**Computed change in volume per atom and distance to the site's neighbours across point defects in crystals that contain antimony**

All 15 point defects in crystals that contain antimony in the table were run with PET-OMAD-S in UPET 0.3.1, and the columns give change in volume per atom and distance to the site's neighbours.

| crystal | crystal structure | defect | change in volume (%) | mean distance to neighbours (Å) |
|---|---|---|---|---|
| LiMgSb | half-Heusler | Si-doped, cell of 24 atoms | -1.73 | 2.682 |
| B2SbAs | P-4m2 | Ge-doped, cell of 32 atoms | -1.70 | 2.086 |
| La5Sb3 | P6_3/mcm | As-doped, cell of 32 atoms | -0.95 | 3.387 |
| GaInSbAs | P3m1 | Si-doped, cell of 36 atoms | -0.78 | 2.491 |
| GaInSb2 | P3m1 | 12.5% Se | -0.73 | 2.708 |
| Al2GaBSb4 | P3m1 | Zn-doped, cell of 32 atoms | -0.61 | 2.562 |
| Sb | C2/m | 6.25% Sn, −1% biaxial strain in the (10-10) plane | -0.31 | 2.939 |
| Al4InSbAs4 | Imm2 | Zn-doped, cell of 30 atoms | -0.28 | 2.533 |
| Al3Ga3SbAs5 | P3m1 | 11.1% Si | -0.21 | 2.412 |
| Sr2SbF | P4/mmm | 12.5% O | -0.06 | 2.398 |
| Ga2SbAs | P3m1 | S-doped, cell of 36 atoms | -0.02 | 2.513 |
| Hf2GaSb3 | P-4m2 | Ge-doped, cell of 24 atoms | 0.13 | 2.852 |
| AlGaIn2SbAs3 | Pmm2 | Sn-doped, cell of 32 atoms | 0.19 | 2.675 |
| LiSb | P4/mmm | Au-doped, cell of 32 atoms | 0.27 | 3.081 |
| LaAgSb2 | P4/nmm | 6.25% Bi | 0.32 | 2.943 |

Change in volume per atom and distance to the site's neighbours show no clear relation here. For the 6 entries that contain arsenic, the mean distance to the site's neighbours comes to 2.452 Å. The remaining crystals average 2.839 Å. Of all entries, As-doped La5Sb3 shows the largest distance to the site's neighbours, 3.387 Å, and Ge-doped B2SbAs the smallest, 2.086 Å. Si-doped LiMgSb and Ge-doped B2SbAs have nearly the same change in volume per atom (-1.73 % and -1.70 %), yet their distance to the site's neighbours differs clearly, 2.682 Å against 2.086 Å.